What follows is a table of 9 crystals that contain iodine together with their effective hole mass and band gap. The values are not measured but calculated, using PBE+D3(BJ) as implemented in VASP 6.6.1. The geometries on which these values rest were obtained earlier by relaxation with PBEsol. The mean atomic mass in the table is not a result of the calculations but follows directly from the chemical formula.

| crystal | structure | mean atomic mass (u) | hole mass (mₑ) | band gap (eV) |
|---|---|---|---|---|
| Rb3Ge3I6BrCl2 | Cm | 92.4 | 0.07 | 0.52 |
| Rb3Ge3I6Br2Cl | Cm | 95.4 | 0.08 | 0.57 |
| CsRbPb2I6 | P4/mmm | 139.4 | 0.12 | 1.23 |
| Cs2AgBiIBr5 | I4mm | 110.9 | 0.33 | 1.04 |
| Cu2ICl | P3m1 | 72.4 | 0.49 | 0.57 |
| Cd2As3I | C2/c | 96.1 | 0.52 | 0.81 |
| NaLiAg6I8 | F-43m | 105.8 | 0.55 | 1.87 |
| RbPb2I5 | I4/mcm | 141.8 | 0.93 | 1.94 |
| K6ICl5 | Cmmm | 44.9 | 1.50 | 4.64 |

The band gap broadly follows the effective hole mass, so that crystals whose effective hole mass is larger tend to have a band gap that is larger too. The tendency does not hold everywhere. Compared with CsRbPb2I6, Cu2ICl has the larger effective hole mass (0.49 mₑ against 0.12 mₑ) but a band gap that is smaller, 0.57 eV against 1.23 eV. The largest band gap in the table belongs to K6ICl5 and the smallest to Rb3Ge3I6BrCl2, the two values being 4.64 eV and 0.52 eV.

A calculation of this kind cannot decide whether a crystal can be made, and some of the crystals here exist only on paper.